Here we consider 9 crystals of space group Cm and report their shear modulus and formation energy, which were calculated at the PET-OMat-S level with UPET 0.3.1.

| crystal | shear modulus (GPa) | formation energy (eV/atom) |
|---|---|---|
| ScAl2GaN4 | 80.2 | -1.21 |
| AlNiCu | 51.7 | -0.28 |
| ScInC3N6 | 36.6 | -0.33 |
| GeSnPb3 | 11.9 | 0.22 |
| Sc3Al2InN6 | 128.1 | -1.23 |
| Y2Sc2InN5 | 105.8 | -1.40 |
| Al3In2Sb3As2 | 26.0 | -0.21 |
| Hf2NbVN4 | 128.2 | -1.43 |
| W2MoSi5Ge | 151.0 | -0.30 |

The highest formation energy in the table belongs to GeSnPb3 (0.22 eV/atom), and the lowest to Hf2NbVN4 (-1.43 eV/atom). In most cases, a crystal with a higher shear modulus than another has a lower formation energy. Among the departures from this tendency is W2MoSi5Ge. Its shear modulus of 151.0 GPa exceeds the 105.8 GPa of Y2Sc2InN5, whereas its formation energy (-0.30 eV/atom) is higher than the -1.40 eV/atom found for Y2Sc2InN5. Averaged over the 5 crystals that contain nitrogen, the formation energy is -1.12 eV/atom, while the remaining crystals average -0.14 eV/atom.